**Calculated density and band gap for crystals that contain magnesium**

The table lists the density and band gap of 9 crystals that contain magnesium, calculated with LDA in GPAW 26.7.0. Mean atomic masses come straight from the formula, not from the calculations. Band gaps calculated with LDA are usually smaller than measured ones. Since LDA usually gives volumes slightly smaller than measured, the densities it gives are slightly too high.

| crystal | structure | density (g/cm³) | mean atomic mass (u) | band gap (eV) |
|---|---|---|---|---|
| MgIBr | P3m1 | 4.5 | 77 | 3.05 |
| MgScAg2 | Heusler | 6.7 | 71 | 0.00 |
| MgS | NiAs type | 2.8 | 28 | 3.26 |
| Mg6Sb3As | Cm | 4.1 | 59 | 0.22 |
| Mg2PCl | P-6m2 | 2.2 | 29 | 1.07 |
| Na4MgZn3As4 | I-42m | 4.3 | 51 | 0.52 |
| MgAu | CsCl type | 11.0 | 111 | 0.00 |
| RbMgF3 | cubic perovskite | 4.4 | 33 | 7.46 |
| Mg2GaAgS4 | I-42m | 3.5 | 44 | 2.04 |

On the whole, the density is higher where the mean atomic mass is higher. Mg6Sb3As goes against this tendency. Its mean atomic mass is higher than that of RbMgF3 (59 u against 33 u), yet its density, 4.1 g/cm³, is lower than the 4.4 g/cm³ of RbMgF3. Density is mean atomic mass over volume per atom. So even though Mg6Sb3As has heavier atoms than RbMgF3, their larger volume, 23.8 Å³ per atom against 12.6 Å³, makes it the less dense of the two. At the top of the range of density is MgAu with 11.0 g/cm³. At the bottom is Mg2PCl with 2.2 g/cm³.